This table covers 10 crystals of space group P2_1/c. Their mean nearest-neighbour distance, minimum direct gap and density come from r2SCAN+D4 calculations run in the unnamed plane-wave code.

| crystal | mean nearest-neighbour distance (Å) | minimum direct gap (eV) | density (g/cm³) |
|---|---|---|---|
| H3C4S | 1.20 | 2.8 | 1.5 |
| TeH3C4 | 1.24 | 2.2 | 2.7 |
| C5F4 | 1.34 | 3.3 | 2.1 |
| LiBeN | 1.76 | 3.5 | 2.0 |
| H4CSN2 | 1.14 | 4.8 | 1.4 |
| H3C4O | 1.15 | 3.0 | 1.4 |
| H2C4SN | 1.26 | 3.1 | 1.7 |
| H3SeC4 | 1.22 | 2.6 | 2.2 |
| H9C14NO | 1.15 | 0.6 | 1.5 |
| HC5SIO | 1.39 | 1.2 | 2.7 |

LiBeN has the largest mean nearest-neighbour distance, 1.76 Å, while H4CSN2 has the smallest, 1.14 Å. The mean nearest-neighbour distance and the density mostly rise together across the table.

Compare LiBeN with TeH3C4: the mean nearest-neighbour distance is 1.76 Å against 1.24 Å, while the density is 2.0 g/cm³ against 2.7 g/cm³, so LiBeN has the lower density despite the larger mean nearest-neighbour distance. TeH3C4 and H2C4SN have nearly the same mean nearest-neighbour distance, 1.24 Å and 1.26 Å, but clearly different densities: 2.7 g/cm³ and 1.7 g/cm³.